### Point defects in crystals that contain silicon, with computed change in volume per atom, distance to the site's neighbours and maximum gap near the Fermi level

Calculations with r2SCAN in the unnamed plane-wave code were carried out for 14 point defects in crystals that contain silicon, and the resulting change in volume per atom, distance to the site's neighbours and maximum gap near the Fermi level are tabulated below.

```
crystal     crystal structure                                            defect  change in volume (%)  mean distance to neighbours (Å)  max. gap near the Fermi level (eV)
HfSiO4               I4_1/amd                        Cu-doped, cell of 48 atoms                 −0.44                             2.23                               4.746
Li2SiO3                Cmc2_1                        Zn-doped, cell of 36 atoms                  3.49                             2.18                               4.661
ZnHgSiS4                  I-4                        Ge-doped, cell of 56 atoms                  0.32                             2.22                               2.171
ZnAg2SiS4                  Pc                        Ge-doped, cell of 32 atoms                  0.81                             2.23                               2.041
MgSiP2                  I-42d                        Ga-doped, cell of 64 atoms                  0.39                             2.35                               1.569
CdSiP2                  I-42d                        Mn-doped, cell of 40 atoms                 −0.65                             2.47                               1.385
SiSn6O8                 F-43m                        Tl-doped, cell of 30 atoms                 −1.17                             2.38                               1.368
Ca3SiO                   Imma                                             25% S                  9.01                             2.64                               0.814
SiGe                     R-3m                        Sb-doped, cell of 28 atoms                  1.54                             2.60                               0.646
Si3Ge                     R3m  2.08% Ga, +1% biaxial strain in the (0001) plane                  0.08                             2.40                               0.626
Mg2Si            antifluorite                        Al-doped, cell of 48 atoms                 −0.73                             2.64                               0.418
Si3Ge5Sn2                Imm2                        Al-doped, cell of 30 atoms                  0.72                             2.47                               0.405
Cu2HgSiTe4              I-42m                        Cd-doped, cell of 40 atoms                  0.02                             2.84                               0.387
Si7Ge4Sn                   Cm                                           3.57% P                 −0.22                             2.39                               0.323
```

As a rule, though not without exceptions, the distance to the site's neighbours is smaller for those crystals whose maximum gap near the Fermi level is larger. Exceptions do occur. For Ca3SiO with 25% S, a maximum gap near the Fermi level of 0.814 eV is found together with a distance to the site's neighbours of 2.64 Å, and for Si7Ge4Sn with 3.57% P, a maximum gap near the Fermi level of 0.323 eV together with a distance to the site's neighbours of 2.39 Å. Thus Ca3SiO with 25% S has the larger maximum gap near the Fermi level, but its distance to the site's neighbours is larger. If the crystals that contain oxygen are taken separately, 4 in number, their mean maximum gap near the Fermi level is found to be 2.897 eV, compared with 0.997 eV for the remainder.